For 11 crystals of three elements we have calculated the minimum direct gap and effective hole mass with rev-vdW-DF2, and the runs were done in CP2K. The results are tabulated below. Before these calculations, all structures were relaxed with PBE.

| crystal | structure | minimum direct gap (eV) | hole mass (mₑ) |
|---|---|---|---|
| Lu2Si2O7 | C2/m | 4.624 | 2.8 |
| ZnSiN2 | Pna2_1 | 3.469 | 1.2 |
| Si4GeC5 | R3m | 3.290 | 0.6 |
| HfSi5N8 | Pm | 2.949 | 1.2 |
| NaAuSe | Cmme | 2.049 | 1.0 |
| KPS3 | C2/m | 1.802 | 1.9 |
| AgPS3 | C2/m | 1.643 | 1.3 |
| HfSn3O8 | Pmmm | 1.346 | 1.7 |
| AgAuSe | Cmme | 1.338 | 0.6 |
| KSbSe2 | P2/c | 1.176 | 1.4 |
| Ge3SnO8 | C2/m | 0.914 | 1.4 |

Sorting by effective hole mass does not bring the minimum direct gap into any recognisable order here. Taking only the 3 crystals that contain oxygen gives a mean effective hole mass of 2.0 mₑ. The rest of the table gives 1.1 mₑ.